The table below lists the elastic constant C44 and lattice parameter a of 9 crystals of space group Fm-3m that contain oxygen. All values were calculated with PBE in CP2K 2026.2.

| crystal | C44 (GPa) | a (Å) |
|---|---|---|
| Ba6SnPbO2 | 25.79 | 11.15 |
| Ca6SnPbO2 | 49.02 | 9.78 |
| LiRePb2O6 | 51.23 | 8.03 |
| K2NbSbO6 | 92.16 | 8.10 |
| ScPb2SbO6 | 61.43 | 8.24 |
| Sr6SnPbO2 | 37.43 | 10.46 |
| Sr2TiSnO6 | 90.50 | 8.09 |
| K2NbBiO6 | 68.06 | 8.30 |
| Ba2TiTaO6 | 104.81 | 8.17 |

The lattice parameter a and the elastic constant C44 tend to move in opposite directions here: a larger lattice parameter a usually comes with a lower elastic constant C44. The trend does not hold for Ba2TiTaO6 and LiRePb2O6. The lattice parameter a is 8.17 Å for Ba2TiTaO6 and 8.03 Å for LiRePb2O6, while the elastic constant C44 is 104.81 GPa and 51.23 GPa respectively, so the elastic constant C44 of Ba2TiTaO6 is higher.

Down the group, the elastic constant C44 falls steadily: Ca6SnPbO2 49.02 GPa, Sr6SnPbO2 37.43 GPa, Ba6SnPbO2 25.79 GPa. The elastic constant C44 ranges from 25.79 GPa for Ba6SnPbO2 to 104.81 GPa for Ba2TiTaO6. Of the crystals in the table, 5 contain lead. Their mean elastic constant C44 is 44.98 GPa, while the others average 88.88 GPa.